For 9 crystals of four elements we have calculated the band gaps with PBE+D4, using VASP, and the results are collected in the following table. The crystal structures had been relaxed beforehand with another method, r2SCAN. The mean atomic mass in the table is not a result of the calculations. It follows directly from the formula.

\begin{tabular}{lrrr}
\hline
crystal & structure & mean atomic mass (u) & band gap (eV) \\
\hline
CdHgTeS & R3m & 118.16 & 0.0 \\
AlCd2AgTe4 & Pmm2 & 108.76 & 0.0 \\
AlCd2AgTe4 & Amm2 & 108.76 & 0.2 \\
Zn5Hg2Te6Se & Imm2 & 112.33 & 0.3 \\
AlGaIn4N6 & Cm & 53.34 & 0.5 \\
AlGaSb4N6 & Cm & 55.65 & 1.1 \\
Mg5Hg2Te6Se & Imm2 & 97.66 & 1.2 \\
AlGaAsP & Cm & 50.65 & 1.5 \\
K2CaC2O6 & R-3m & 21.66 & 4.5 \\
\hline
\end{tabular}

Among the 5 crystals that contain tellurium, the mean band gap is 0.3 eV. The remaining crystals have a mean of 1.9 eV. The band gap tends to run against the mean atomic mass. Crystals whose mean atomic mass is higher mostly show a smaller band gap, though not in every case. One departure from the rule is found in Mg5Hg2Te6Se, whose mean atomic mass of 97.66 u is higher than the 53.34 u of AlGaIn4N6, while its band gap of 1.2 eV is larger than the 0.5 eV of AlGaIn4N6.